In VASP 6.6.1, we ran PBE+U calculations on 7 crystals of space group Fmmm. The table holds the resulting volume per atom, maximum atomic spin moment and formation energy. The mean atomic mass follows from the formula of each crystal, so it is not a calculated result.

| crystal | mean atomic mass (u) | volume per atom (Å³) | max. spin moment of an atom (μB) | formation energy (eV/atom) |
|---|---|---|---|---|
| V4Mn2O13 | 27.5 | 13.33 | 3.7 | −2.131 |
| Ba2Fe3AgO6 | 53.8 | 15.71 | 3.7 | −1.820 |
| Sr2Mn3CuO6 | 41.6 | 13.64 | 3.4 | −1.963 |
| Ba2CrRhO5 | 56.6 | 15.53 | 2.9 | −2.173 |
| Na3Co2F7 | 26.7 | 13.45 | 2.8 | −2.626 |
| Ba2Sc2CoO6 | 47.2 | 16.12 | 2.7 | −3.087 |
| Ba4Ga2Ni2O9 | 55.9 | 15.47 | 1.6 | −2.281 |

On the whole, the maximum atomic spin moment rises with the formation energy: where the formation energy is higher, the maximum atomic spin moment is mostly larger too. Sr2Mn3CuO6 and V4Mn2O13 go against this tendency. The formation energy is −1.963 eV/atom for Sr2Mn3CuO6 and −2.131 eV/atom for V4Mn2O13, so it is higher for Sr2Mn3CuO6, but the maximum atomic spin moment of Sr2Mn3CuO6 is smaller: 3.4 μB compared with 3.7 μB.